For 9 films with (110) faces, electron affinity, minimum direct gap and ionisation energy were calculated with HSE06@PBE using GPAW. The results are given below. Relaxation of the structures had been done separately with r2SCAN.

```
crystal        crystal structure             film  electron affinity (eV)  minimum direct gap (eV)  ionisation energy (eV)
SiO2(110)                 C222_1           13.1 Å                   4.185                     3.99                    8.17
GaP(110)             zinc blende            9.6 Å                   4.106                     2.39                    5.76
Zn3SO2(110)               Cmc2_1            5.1 Å                   3.984                     3.57                    7.38
GaAs(110)            zinc blende           22.0 Å                   3.780                     1.47                    5.25
Al4CO4(110)               Cmc2_1            9.6 Å                   3.763                     0.99                    4.76
Ba2MgSO6(110)              Fm-3m            8.2 Å                   3.334                     2.89                    6.22
Pb2SeS(110)               P4/mmm           12.0 Å                   3.069                     1.71                    4.78
ZnTe(110)            zinc blende            4.4 Å                   2.739                     3.18                    5.90
SnC(110)             zinc blende  9.0 Å, H-capped                   2.424                     2.59                    4.94
```

The highest ionisation energy in the table belongs to SiO2(110) (8.17 eV), the lowest to Al4CO4(110) (4.76 eV). A larger minimum direct gap mostly goes with a higher ionisation energy in this table. Pb2SeS(110) and GaAs(110) do not follow this tendency. Pb2SeS(110) has the larger minimum direct gap (1.71 eV against 1.47 eV), but its ionisation energy is lower (4.78 eV against 5.25 eV). Separating the 4 crystals that contain oxygen from the others gives mean ionisation energies of 6.63 eV and 5.33 eV, respectively.